## Log entry: elastic constant C13, minimum optical phonon frequency, Debye temperature and bulk modulus of crystals that contain cobalt

The table below lists elastic constant C13, minimum optical phonon frequency, Debye temperature and bulk modulus for 9 crystals that contain cobalt, all calculated with PET-OMat-S in UPET 0.3.1.

\begin{tabular}{lrrrrr}
\hline
crystal & structure & C13 (GPa) & min. optical phonon at Γ (cm⁻¹) & elastic Debye temperature (K) & bulk modulus (GPa) \\
\hline
TiTaCo9W & P3m1 & 106 & 100 & 481.02 & 218.16 \\
CoRu4 & P-3m1 & 143 & 50 & 512.59 & 265.76 \\
HfCoNiSi2 & I-4m2 & 146 & 135 & 427.85 & 178.54 \\
Fe2Co7Pt & P3m1 & 83 & 27 & 336.29 & 159.54 \\
TiCo2Si2 & I4/mmm & 125 & 156 & 512.94 & 174.07 \\
Fe4CoPd5 & P4/mmm & 108 & 52 & 381.93 & 141.22 \\
TiTaCoRu & P4mm & 165 & 125 & 354.95 & 200.96 \\
FeCoB2 & I-4m2 & 182 & 183 & 751.79 & 268.02 \\
Co2NiPt & P3m1 & 122 & 77 & 388.69 & 207.73 \\
\hline
\end{tabular}

Roughly speaking, minimum optical phonon frequency follows elastic constant C13: a higher elastic constant C13 mostly goes with a higher minimum optical phonon frequency. Compare CoRu4 with TiTaCo9W: elastic constant C13 is 143 GPa and 106 GPa, minimum optical phonon frequency is 50 cm⁻¹ and 100 cm⁻¹. So CoRu4 has the higher elastic constant C13 but the lower minimum optical phonon frequency. FeCoB2 comes out with the highest minimum optical phonon frequency, 183 cm⁻¹. The lowest minimum optical phonon frequency belongs to Fe2Co7Pt, at 27 cm⁻¹. These results don't settle whether each crystal can be made. Some of them exist only on paper.